I ran LDA calculations in Quantum ESPRESSO for 9 crystals that contain selenium and collected their mean nearest-neighbour distance, density and formation energy in the table below. The mean atomic mass in the table is not a calculated result. It follows directly from the chemical formula. Volumes from LDA are usually a little smaller than measured, so the densities here are likely slightly high.

| crystal | structure | mean nearest-neighbour distance (Å) | mean atomic mass (u) | density (g/cm³) | formation energy (eV/atom) |
|---|---|---|---|---|---|
| ReMoSe2C2 | P2/m | 2.16 | 77.4 | 8.59 | 0.642 |
| TeSe | C2 | 2.68 | 103.3 | 6.38 | -0.011 |
| Au2PbSe4 | I4_1/a | 2.54 | 131.0 | 9.30 | -0.168 |
| Pd3PbSe4 | Pmmm | 2.46 | 105.3 | 7.49 | -0.178 |
| ZnPbSe2 | P-4m2 | 2.56 | 107.6 | 6.28 | -0.357 |
| Zn3CdTe2Se2 | P3m1 | 2.51 | 90.2 | 5.85 | -0.436 |
| ZnHgSeS | P3m1 | 2.38 | 94.3 | 6.80 | -0.458 |
| ZnCdSe2 | P-4m2 | 2.47 | 83.9 | 5.76 | -0.581 |
| Li2SeO | P6_3mc | 2.10 | 27.2 | 3.62 | -1.142 |

Of all entries, TeSe shows the largest mean nearest-neighbour distance (2.68 Å), while Li2SeO shows the smallest mean nearest-neighbour distance (2.10 Å). The data show a positive link between mean nearest-neighbour distance and mean atomic mass, although some crystals may not follow it. An example against the trend: TeSe has a larger mean nearest-neighbour distance than Au2PbSe4, 2.68 Å compared with 2.54 Å, and still a lower mean atomic mass, 103.3 u compared with 131.0 u.